**Table: ionisation energy, minimum direct gap and electron affinity for films that contain zinc**

Each row of the table is one of 7 films that contain zinc. The ionisation energy, minimum direct gap and electron affinity are given for each. The calculations used LDA and were run in GPAW. A note on structures. These were relaxed with PBEsol before the calculations here.

| crystal | crystal structure | film | ionisation energy (eV) | minimum direct gap (eV) | electron affinity (eV) |
|---|---|---|---|---|---|
| SrZnCdAs2(11-20) | P3m1 | 8.6 Å | 4.15 | 0.474 | 3.68 |
| KNaZn2P2(11-20) | – | 8 Å, Na at the surface | 4.87 | 1.362 | 3.51 |
| ZnSe(110) | – | 8 Å, Se at the surface | 5.92 | 1.860 | 4.06 |
| ZnGa2S4(101) | – | 9 Å, S at the surface | 6.46 | 1.967 | 4.49 |
| ZnGa2S3O(101) | – | 9 Å, O at the surface | 6.77 | 2.230 | 4.54 |
| MgZnSe2(11-20) | P3m1 | 8.2 Å | 6.30 | 2.308 | 3.99 |
| ZnS(11-20) | wurtzite | 11.3 Å | 6.32 | 2.425 | 3.90 |

In this set, ZnGa2S3O(101) has the largest electron affinity: 4.54 eV. KNaZn2P2(11-20) lies at the other end, with 3.51 eV. A rough rule holds in this set. A larger electron affinity tends to come with a higher ionisation energy. Treat it as a tendency only. Here is a case that breaks the rule. ZnSe(110) has an electron affinity of 4.06 eV, ZnS(11-20) one of 3.90 eV. So the electron affinity is larger for ZnSe(110). Its ionisation energy is 5.92 eV, though, and that is lower than 6.32 eV for ZnS(11-20). Split the table in two. The 3 crystals that contain sulfur have a mean electron affinity of 4.31 eV. The others have a mean of 3.81 eV.